Calculations with PBEsol in the unnamed plane-wave code were carried out for 12 crystals of space group Fm-3m. The resulting Drude plasma energy, density of states near the Fermi level and product of resistivity and mean free path are summarized in the table.

```json
[
  {"crystal": "AlCu3", "Drude plasma energy (eV)": 9.145, "DOS within 0.2 eV of the Fermi level (states/eV per atom)": 0.265, "resistivity × mean free path (×10⁻¹⁶ Ω m²)": 7.1},
  {"crystal": "TaNb3", "Drude plasma energy (eV)": 9.125, "DOS within 0.2 eV of the Fermi level (states/eV per atom)": 1.441, "resistivity × mean free path (×10⁻¹⁶ Ω m²)": 4.0},
  {"crystal": "Nb3Mo", "Drude plasma energy (eV)": 8.758, "DOS within 0.2 eV of the Fermi level (states/eV per atom)": 1.049, "resistivity × mean free path (×10⁻¹⁶ Ω m²)": 4.9},
  {"crystal": "V3W", "Drude plasma energy (eV)": 8.030, "DOS within 0.2 eV of the Fermi level (states/eV per atom)": 1.355, "resistivity × mean free path (×10⁻¹⁶ Ω m²)": 4.1},
  {"crystal": "Cu3Sn", "Drude plasma energy (eV)": 7.752, "DOS within 0.2 eV of the Fermi level (states/eV per atom)": 0.211, "resistivity × mean free path (×10⁻¹⁶ Ω m²)": 10.0},
  {"crystal": "NbMo3", "Drude plasma energy (eV)": 7.734, "DOS within 0.2 eV of the Fermi level (states/eV per atom)": 0.528, "resistivity × mean free path (×10⁻¹⁶ Ω m²)": 6.9},
  {"crystal": "VMo3", "Drude plasma energy (eV)": 7.732, "DOS within 0.2 eV of the Fermi level (states/eV per atom)": 0.527, "resistivity × mean free path (×10⁻¹⁶ Ω m²)": 6.8},
  {"crystal": "TiMo3", "Drude plasma energy (eV)": 7.529, "DOS within 0.2 eV of the Fermi level (states/eV per atom)": 0.778, "resistivity × mean free path (×10⁻¹⁶ Ω m²)": 6.5},
  {"crystal": "Cu3Pt", "Drude plasma energy (eV)": 6.501, "DOS within 0.2 eV of the Fermi level (states/eV per atom)": 0.320, "resistivity × mean free path (×10⁻¹⁶ Ω m²)": 9.3},
  {"crystal": "Nb3Ru", "Drude plasma energy (eV)": 5.937, "DOS within 0.2 eV of the Fermi level (states/eV per atom)": 0.567, "resistivity × mean free path (×10⁻¹⁶ Ω m²)": 9.5},
  {"crystal": "YMg3", "Drude plasma energy (eV)": 4.586, "DOS within 0.2 eV of the Fermi level (states/eV per atom)": 0.469, "resistivity × mean free path (×10⁻¹⁶ Ω m²)": 14.8},
  {"crystal": "TiZn3", "Drude plasma energy (eV)": 3.754, "DOS within 0.2 eV of the Fermi level (states/eV per atom)": 0.468, "resistivity × mean free path (×10⁻¹⁶ Ω m²)": 15.2}
]
```

The density of states near the Fermi level is highest for TaNb3 (1.441 states/eV per atom) and lowest for Cu3Sn (0.211 states/eV per atom). In most cases, the density of states near the Fermi level is lower where the product of resistivity and mean free path is larger. The tendency does not hold for YMg3 and AlCu3. With a product of resistivity and mean free path of 14.8 ×10⁻¹⁶ Ω m², YMg3 exceeds AlCu3 (7.1 ×10⁻¹⁶ Ω m²), but its density of states near the Fermi level, 0.469 states/eV per atom, is higher than that of AlCu3, 0.265 states/eV per atom. Averaged over the 3 crystals that contain copper, the density of states near the Fermi level is 0.265 states/eV per atom. For the other crystals, the average is 0.798 states/eV per atom.